The following table holds the mean nearest-neighbour distance and formation energy of 6 crystals of three elements. The values come from calculations in GPAW with PBEsol. The mean atomic mass follows from the chemical formula and is not a result of the calculations.

```
crystal   structure  mean nearest-neighbour distance (Å)  formation energy (eV/atom)  mean atomic mass (u)
KClF2          R-3m                               2.0841                       -1.70                  28.1
Co3IrSi4         R3                               2.3327                       -0.67                  60.2
NaNiS2         C2/c                               2.3394                       -0.55                  36.5
Co2NiIr       P-6m2                               2.4801                        0.08                  92.2
Mn2Al3Co     P4/mmm                               2.5094                       -0.35                  41.6
Al6Pt6W          Cm                               2.5235                       -0.59                 116.6
```

- The mean nearest-neighbour distance ranges from 2.0841 Å for KClF2 to 2.5235 Å for Al6Pt6W.
- Crystals with a higher mean atomic mass tend to have a larger mean nearest-neighbour distance.
- Co3IrSi4 and NaNiS2 depart from this tendency. The mean atomic mass of Co3IrSi4 is higher (60.2 u against 36.5 u), but its mean nearest-neighbour distance is smaller (2.3327 Å against 2.3394 Å).